The table lists the density of states near the Fermi level and change in volume per atom of 14 point defects in crystals that contain nickel. All values were calculated with PBEsol in GPAW 26.7.0.

```
crystal	crystal structure	defect	DOS within 0.4 eV of the Fermi level (states/eV per atom)	change in volume (%)
FeCoNiPt	P2/m	25% Zn	0.980	0.419
Al5Ni	C2/m	20% Ge, +4.5% biaxial strain in the (001) plane	0.428	0.343
TiNiSi	Pnma	25% Ga	0.634	1.784
Al4Ni3Pt	R3	25% Ga	0.268	0.354
FeNiAs4	R-3m	Ru-doped, cell of 24 atoms	0.557	1.508
FeNi4Pt	P3m1	25% Li	0.931	1.976
YNi4B	P6/mmm	25% C	0.570	-0.461
Al3NiCu	P-3m1	Li-doped, cell of 30 atoms	0.207	0.491
Co2NiSi6	P-3m1	Ge-doped, cell of 36 atoms	0.261	0.599
Fe4CoNiPt2	Amm2	25% Ga	1.028	-1.815
YNi5	P6/mmm	10% Fe	1.123	1.061
Fe3Ni5Pt4	Pmmm	25% Zn	0.918	-1.703
BaNi2P4	I4/mmm	Ca-doped, cell of 28 atoms	0.356	-1.363
TaNi2	I4/mmm	20% Ti	0.488	-1.145
```

- The density of states near the Fermi level ranges from 0.207 states/eV per atom for Li-doped Al3NiCu to 1.123 states/eV per atom for YNi5 with 10% Fe.
- In this table, knowing the density of states near the Fermi level does not tell us much about the change in volume per atom.
- On average, the density of states near the Fermi level is 0.301 states/eV per atom for the crystals that contain aluminium, of which there are 3. It is 0.713 states/eV per atom for the rest.